I ran MACE-MPA-0 calculations in MACE for 7 crystals that contain carbon, and the table collects the resulting Young's modulus, transverse speed of sound, longitudinal speed of sound and maximum zone-centre phonon frequency without LO shift.

```
crystal	structure	Young's modulus (GPa)	transverse speed of sound (km/s)	longitudinal speed of sound (km/s)	max. phonon at Γ, no LO shift (cm⁻¹)
GePb3C2	Imm2	67.22	1.7	3.250	400.60
Ge2SnC	R3m	88.73	2.4	4.815	536.28
Ge2CO6	C2	100.63	3.1	5.644	953.53
Ti3W3C2N4	P3m1	220.65	2.7	5.969	598.15
Hf3Ti2C5	Immm	452.50	4.4	7.175	643.04
TaNbMoC3	I4mm	470.76	4.3	7.669	600.37
ZrHf4C4N	R3m	472.97	4.1	6.831	668.30
```

At the top end of the Young's modulus column sits ZrHf4C4N with 472.97 GPa. At the bottom end sits GePb3C2 with 67.22 GPa. Crystals with a higher longitudinal speed of sound tend to have a higher Young's modulus as well, though this is a tendency rather than a strict rule.

An example that does not fit is Hf3Ti2C5 against ZrHf4C4N: 7.175 km/s against 6.831 km/s in longitudinal speed of sound, but 452.50 GPa against 472.97 GPa in Young's modulus, so the Young's modulus of Hf3Ti2C5 is lower. Among the crystals, 3 contain germanium. Their average Young's modulus is 85.53 GPa, against 404.22 GPa for the rest of the table.